Calculations with PBEsol, carried out in GPAW, provide the net spin moment per atom and formation energy of the 9 crystals of space group P4/mmm that contain rhodium listed in the table below. The column for the mean atomic mass is derived from the formula of each crystal rather than from the calculations.

```
crystal	net moment per atom (μB)	formation energy (eV/atom)	mean atomic mass (u)
NiAg2Rh	0.3	0.3116	94.3
Co2NiRh	1.2	0.0707	69.9
Fe2CoRh	2.1	-0.0018	68.4
Co2RhMo	0.1	-0.0732	79.2
AlFe2Rh	1.1	-0.1566	60.4
Hf2VRh	0.4	-0.4163	127.7
Al3Co2Rh	0.0	-0.7498	50.3
Al2CoRh	0.0	-0.8269	54.0
Al6CoPtRh4	0.0	-0.9556	69.0
```

On the whole, the net spin moment per atom is larger where the formation energy is higher. NiAg2Rh departs from this tendency: its formation energy is higher than that of Fe2CoRh (0.3116 eV/atom against -0.0018 eV/atom), yet its net spin moment per atom is smaller (0.3 μB against 2.1 μB). A further exception is found for Co2RhMo and Hf2VRh. Although Co2RhMo has the higher formation energy (-0.0732 eV/atom against -0.4163 eV/atom), its net spin moment per atom of 0.1 μB is smaller than that of Hf2VRh, which is 0.4 μB.